We calculated the effective electron mass, effective hole mass and band gap of 12 crystals that contain indium with PBE, using CP2K, and collected the results in the table below. The calculations were carried out on structures relaxed with PBEsol. Values of the mean atomic mass were taken from the formula of each crystal rather than from the calculations.

```
crystal     structure  electron mass (mₑ)  hole mass (mₑ)  band gap (eV)  mean atomic mass (u)
Sc3InO6            Cm               0.700           3.196          3.573                  34.6
Y3AlIn2N6        P3m1               0.194           2.308          1.087                  50.6
AlGa2InO6       P-3m1               0.245           1.673          2.196                  37.7
Y3Ga3In2N8         Cm               0.160           1.460          1.154                  51.1
NbInGe2O6      P4/mmm               0.264           1.038          0.755                  44.9
Sr2NbInS6        Pmm2               0.746           0.711          0.322                  57.5
BaHfIn2O6      P4/mmm               0.467           0.667          1.024                  64.1
Sc6AlInN8          Cm               0.342           0.441          0.516                  32.7
Ga3InN4          Amm2               0.104           0.268          0.831                  47.5
Ga3InB2P6       P-4m2               0.296           0.250          0.411                  44.3
GaIn2P3            Cm               0.070           0.152          0.799                  65.4
In3AsP2            Cc               0.025           0.068          0.312                  80.2
```

Crystals with a larger band gap mostly showed a larger effective hole mass as well. Against this tendency, the band gap of GaIn2P3 (0.799 eV) exceeded that of Sr2NbInS6 (0.322 eV), while the effective hole mass of GaIn2P3, at 0.152 mₑ, was smaller than that of Sr2NbInS6, at 0.711 mₑ.

The 3 crystals that contain phosphorus had a mean effective hole mass of 0.157 mₑ, compared with 1.307 mₑ for the others. The effective hole mass ranged from 0.068 mₑ for In3AsP2 to 3.196 mₑ for Sc3InO6.

It is known that band gaps from PBE tend to be smaller than measured band gaps.